The electron affinity, surface energy and mean nearest-neighbour distance of 9 films that contain cadmium in this table come from PBE calculations in Quantum ESPRESSO.

| crystal | crystal structure | film | electron affinity (eV) | surface energy (J/m²) | mean nearest-neighbour distance (Å) |
|---|---|---|---|---|---|
| Zn4CdS5(100) | I-4m2 | 5.9 Å | 3.84 | 0.4 | 2.332 |
| ZnCdO2(11-20) | R3m | 6.9 Å | 4.82 | 0.6 | 1.983 |
| CdSb(001) | Pbca | 4.4 Å | 3.43 | 0.3 | 2.775 |
| Cd4Te3Se(11-20) | R3m | 6.9 Å | 3.96 | 0.2 | 2.754 |
| MgZnCdO3(11-20) | P3m1 | 10.1 Å | 4.40 | 0.8 | 1.987 |
| Mg2ZnCdO4(11-20) | P3m1 | 6.7 Å | 4.02 | 0.9 | 1.960 |
| Zn4CdSe5(11-20) | R3m | 8.2 Å | 4.05 | 0.3 | 2.453 |
| CdGeN2(11-20) | R3m | 10.0 Å | 5.00 | 0.5 | 1.926 |
| Cd3TeSeS(010) | Imm2 | 8.9 Å | 4.28 | 0.2 | 2.616 |

Of all crystals here, CdGeN2(11-20) has the largest electron affinity and CdSb(001) the smallest. Crystals with a larger mean nearest-neighbour distance mostly have a smaller electron affinity. An exception: MgZnCdO3(11-20) has a larger mean nearest-neighbour distance than Mg2ZnCdO4(11-20) (1.987 Å against 1.960 Å), while its electron affinity is larger (4.40 eV against 4.02 eV).